Results for crystals that contain cobalt: maximum atomic spin moments

Calculated maximum atomic spin moments for 11 crystals that contain cobalt are tabulated here. Method: SCAN, program: VASP 6.6.1. Before these runs, all structures were relaxed using PBEsol. Only the mean atomic mass is not computed here. It is derived from the formula.

```json
[
  {"crystal": "Cr2CoO4 (spinel)", "max. spin moment of an atom (μB)": 2.890, "mean atomic mass (u)": 32.4},
  {"crystal": "MnCo2B (Pnma)", "max. spin moment of an atom (μB)": 3.150, "mean atomic mass (u)": 45.9},
  {"crystal": "MgGa6Co6 (P6/mmm)", "max. spin moment of an atom (μB)": 1.512, "mean atomic mass (u)": 61.2},
  {"crystal": "CoRu3Si2Ge2 (Pm)", "max. spin moment of an atom (μB)": 1.011, "mean atomic mass (u)": 70.4},
  {"crystal": "LaZnCo2Ni2 (Ama2)", "max. spin moment of an atom (μB)": 1.545, "mean atomic mass (u)": 73.3},
  {"crystal": "CoNiPd (P3m1)", "max. spin moment of an atom (μB)": 2.042, "mean atomic mass (u)": 74.7},
  {"crystal": "CoMo (R-3m)", "max. spin moment of an atom (μB)": 1.605, "mean atomic mass (u)": 77.4},
  {"crystal": "MnCoSn (P6_3/mmc)", "max. spin moment of an atom (μB)": 3.602, "mean atomic mass (u)": 77.5},
  {"crystal": "Fe2CoPt (Pmmm)", "max. spin moment of an atom (μB)": 3.022, "mean atomic mass (u)": 91.4},
  {"crystal": "CoAgMo6 (Pm-3)", "max. spin moment of an atom (μB)": 1.734, "mean atomic mass (u)": 92.8},
  {"crystal": "CoNiPt (P3m1)", "max. spin moment of an atom (μB)": 1.984, "mean atomic mass (u)": 104.2}
]
```

The mean atomic mass and the maximum atomic spin moment show no clear relation in this table. A similar mean atomic mass does not ensure a similar maximum atomic spin moment: CoMo and MnCoSn have 77.4 u and 77.5 u, yet 1.605 μB and 3.602 μB. The maximum atomic spin moment ranges from 1.011 μB for CoRu3Si2Ge2 to 3.602 μB for MnCoSn.